# Sheets that contain sulfur: mean nearest-neighbour distance, interlayer binding energy and layer spacing

Below are 9 sheets that contain sulfur with their mean nearest-neighbour distance, interlayer binding energy and layer spacing. All values were calculated with PET-MAD-S 1.6+D3(BJ) using UPET 0.3.1.

\begin{tabular}{lrrrr}
\hline
crystal & form & mean nearest-neighbour distance (Å) & binding energy of the two layers (J/m²) & layer spacing (Å) \\
\hline
In2SeS & parallel, Se over a hollow & 2.58 & 0.296 & 8.24 \\
ZrS2 & parallel, S over S & 2.57 & 0.234 & 6.33 \\
HfSeS & parallel, S over Se & 2.58 & 0.230 & 6.60 \\
Bi2Te2S & turned 180°, Te over Te & 3.01 & 0.185 & 11.09 \\
MoS2 & parallel, S over Mo & 2.40 & 0.443 & 6.15 \\
WS2 & turned 180°, S over W & 2.41 & 0.459 & 6.17 \\
As2Te2S & turned 180°, Te over S & 2.76 & 0.341 & 9.81 \\
GaSbSe2S & turned 180°, Se over S & 2.62 & 0.212 & 9.94 \\
GaS & parallel, S over Ga & 2.33 & 0.299 & 7.73 \\
\hline
\end{tabular}

The mean nearest-neighbour distance and the layer spacing broadly move together: crystals with a larger mean nearest-neighbour distance generally have a larger layer spacing. ZrS2 and GaS run against this: ZrS2 has the larger mean nearest-neighbour distance (2.57 Å against 2.33 Å), yet its layer spacing is smaller, 6.33 Å against 7.73 Å. The largest mean nearest-neighbour distance belongs to Bi2Te2S and the smallest mean nearest-neighbour distance to GaS.